## Table of volume per atom and Debye temperature for crystals that contain silicon

The volume per atom and Debye temperature of 9 crystals that contain silicon were calculated with GFN1-xTB in tblite and are tabulated below.

<table>
<tr><th>crystal</th><th>structure</th><th>volume per atom (Å³)</th><th>elastic Debye temperature (K)</th></tr>
<tr><td>Si2PbN4</td><td>Imma</td><td>10.628</td><td>638</td></tr>
<tr><td>HfSi4GeN8</td><td>I-4</td><td>11.306</td><td>520</td></tr>
<tr><td>Si4PbC5</td><td>I-4m2</td><td>12.269</td><td>680</td></tr>
<tr><td>Si5PbN8</td><td>Pm</td><td>12.345</td><td>543</td></tr>
<tr><td>Si3Ge3SnC</td><td>P3m1</td><td>20.764</td><td>335</td></tr>
<tr><td>Si3Sn</td><td>R3m</td><td>24.122</td><td>353</td></tr>
<tr><td>Si5Sn3</td><td>Cmm2</td><td>24.535</td><td>272</td></tr>
<tr><td>Si5Sn3</td><td>C2/c</td><td>25.533</td><td>310</td></tr>
<tr><td>Si2Ge4SnPb</td><td>I-4</td><td>26.083</td><td>264</td></tr>
</table>

The volume per atom broadly runs against the Debye temperature: crystals whose Debye temperature is higher mostly have a smaller volume per atom. The tendency does not hold for Si4PbC5 and Si2PbN4: the Debye temperature of Si4PbC5 is higher (680 K against 638 K), while its volume per atom is larger (12.269 Å³ against 10.628 Å³). The mean Debye temperature is 307 K for the 5 crystals that contain tin and 595 K for the remainder.